## Table of minimum direct gap and effective electron mass for crystals that contain hafnium

The calculations used PBE as implemented in SIESTA. They were carried out for 11 crystals that contain hafnium. The table gives the resulting minimum direct gap and effective electron mass. Structures were not relaxed in this step. They had been relaxed beforehand with PBEsol. The mean atomic mass is not a result of the calculations. It follows from the formula.

\begin{tabular}{lrrrr}
\hline
crystal & structure & minimum direct gap (eV) & mean atomic mass (u) & electron mass (mₑ) \\
\hline
ZrHfPb2O6 & I4/m & 2.298 & 78.01 & 0.301 \\
HfO2 & P2\_1/c & 4.067 & 70.16 & 1.281 \\
NaHf2BiO6 & I-42m & 2.380 & 68.49 & 0.468 \\
KLaHf2O6 & P4/mmm & 3.655 & 63.10 & 0.561 \\
La4Zr2HfO12 & R-3 & 4.067 & 58.35 & 1.377 \\
MgHf2O5 & Cmcm & 5.022 & 57.66 & 1.570 \\
HfGeO4 & P2\_1/m & 4.323 & 52.52 & 0.695 \\
Y2ZrHfO7 & Cm & 4.667 & 50.87 & 0.501 \\
Zr3HfO8 & R-3m & 3.752 & 48.35 & 0.828 \\
Mg2ZrHfO6 & P4/mmm & 1.109 & 41.43 & 0.245 \\
HfSi3O8 & C2/m & 3.398 & 32.56 & 0.858 \\
\hline
\end{tabular}

The table shows a tendency. A larger effective electron mass usually comes with a larger minimum direct gap. An exception appears with HfSi3O8 and Y2ZrHfO7. With 0.858 mₑ, HfSi3O8 has the larger effective electron mass, while Y2ZrHfO7 has 0.501 mₑ. The minimum direct gap of HfSi3O8, 3.398 eV, is smaller than the 4.667 eV of Y2ZrHfO7.